This data set lists the defect formation energy, maximum shift of a host atom, maximum atomic spin moment and outward shift of the neighbours of 9 point defects in crystals that contain aluminium, all calculated with PBE in VASP.

```
crystal,crystal structure,defect,defect formation energy (eV),max. shift of a host atom (Å),max. spin moment of an atom (μB),mean outward shift of neighbours (Å)
Al2Ga4P3N3,P3m1,"P-on-Ga antisite (site 2 of 4), cell of 36 atoms",0.71,0.71,0.017,0.1
AlP,zinc blende,"Al-on-P antisite, cell of 32 atoms",5.71,0.17,0.166,0.2
AlN,zinc blende,"Al-on-N antisite, cell of 32 atoms",8.51,0.40,0.265,0.4
LuAl3O6,R3,"Al vacancy (site 2 of 3), cell of 39 atoms",11.14,0.32,0.310,0.2
GaAlP2,P-4m2,"Ga-on-P antisite, cell of 32 atoms",3.20,0.14,0.314,0.1
AlInCdO4,R3m,"Al vacancy, cell of 27 atoms",11.17,0.25,0.456,0.2
AlGaIn3N5,R3m,"In vacancy (site 2 of 3), cell of 29 atoms",5.61,0.21,0.471,0.1
Al3Co2Ni,P-3m1,"Co vacancy, cell of 35 atoms",0.84,0.08,0.606,-0.1
Al3FeCo4,Im-3m,"Al-on-Co antisite, cell of 32 atoms",0.92,0.10,2.638,0.1
```

- Across the table, crystals with a larger maximum shift of a host atom tend to have a smaller maximum atomic spin moment, although the trend is not strict.
- Set against the Al-on-P antisite in AlP, the Al vacancy in LuAl3O6 breaks the pattern: with 0.32 Å its maximum shift of a host atom is larger than the 0.17 Å of the Al-on-P antisite in AlP, but with 0.310 μB its maximum atomic spin moment is larger than the 0.166 μB of the Al-on-P antisite in AlP.
- Among the crystals listed, the largest maximum atomic spin moment belongs to the Al-on-Co antisite in Al3FeCo4 (2.638 μB) and the smallest maximum atomic spin moment to the P-on-Ga antisite in Al2Ga4P3N3 (0.017 μB).

The energies listed for the defects assume that the defects are neutral and that atoms are exchanged with the pure elements.